### Table of density, formation energy and mean nearest-neighbour distance for crystals of two elements

Here are 9 crystals of two elements with their density, formation energy and mean nearest-neighbour distance, calculated with PBE+D3(BJ) using GPAW.

| crystal | structure | density (g/cm³) | formation energy (eV/atom) | mean nearest-neighbour distance (Å) |
|---|---|---|---|---|
| SeS11 | C2 | 2.55 | -0.075 | 2.0986 |
| CuCl | P4_2/ncm | 3.90 | -0.388 | 2.1610 |
| CuCl2 | C2/m | 3.47 | -0.561 | 2.2910 |
| WS3 | ReO3 type | 4.62 | -0.092 | 2.3253 |
| NaH | rock salt | 1.52 | -0.263 | 2.3555 |
| ZnSe2 | P6_3/mmc | 6.14 | -0.047 | 2.5819 |
| In2Se3 | R-3m | 6.25 | -0.498 | 2.7158 |
| CuCl | CsCl type | 5.28 | -0.037 | 2.7248 |
| RbH | rock salt | 2.75 | -0.229 | 2.9669 |

In terms of formation energy, the range runs from -0.561 eV/atom for CuCl2 up to -0.037 eV/atom for CuCl (CsCl type). As far as this table goes, knowing the mean nearest-neighbour distance tells you little about the formation energy. In2Se3 and CuCl (CsCl type) have nearly the same mean nearest-neighbour distance (2.7158 Å and 2.7248 Å), but clearly different values of the formation energy: -0.498 eV/atom against -0.037 eV/atom.